For 11 crystals that contain zirconium, the mean nearest-neighbour distance and density were calculated with CHGNet 0.3.0 in the chgnet package and are given in the table. The formula alone determines the mean atomic mass given in the table.

```
crystal	structure	mean nearest-neighbour distance (Å)	density (g/cm³)	mean atomic mass (u)
ZrSiO4	I-4m2	1.8509	4.3	30.6
ZrHfO4	P2_1/m	2.0691	8.0	55.6
MgZrO3	I4/mcm	2.1300	4.3	32.7
Sr2ZrPbO6	Amm2	2.1911	6.2	57.0
KZr2FeO6	P4/mmm	2.1985	4.5	37.3
ZrO	P-62m	2.2069	6.6	53.6
ZrRuN2	R-3m	2.2293	8.2	55.1
ZrIr2MoSi2	Pmc2_1	2.4774	11.4	104.6
ZrHfTi2S8	Pm	2.5052	4.5	51.8
ZrRh	CsCl type	2.8669	8.9	97.1
ZrTe	NiAs type	2.9388	7.5	109.4
```

The 6 crystals that contain oxygen have a mean density of 5.7 g/cm³, the others one of 8.1 g/cm³. Density and mean atomic mass tend to rise together in this table. ZrRuN2 goes against this: its density is higher than that of Sr2ZrPbO6 (8.2 g/cm³ against 6.2 g/cm³), yet its mean atomic mass is lower (55.1 u against 57.0 u). Density is mean atomic mass over volume per atom. For Sr2ZrPbO6 the heavier atoms are outweighed by the larger volume per atom (15.37 Å³ against 11.18 Å³), so Sr2ZrPbO6 is less dense than ZrRuN2. The trend fails for ZrRh and ZrTe as well: although ZrRh has the higher density of the two (8.9 g/cm³, compared with 7.5 g/cm³ for ZrTe), its mean atomic mass of 97.1 u is lower than the 109.4 u of ZrTe. Although the atoms of ZrTe are heavier, it is less dense than ZrRh, since each atom occupies more volume, 24.19 Å³ against 18.14 Å³.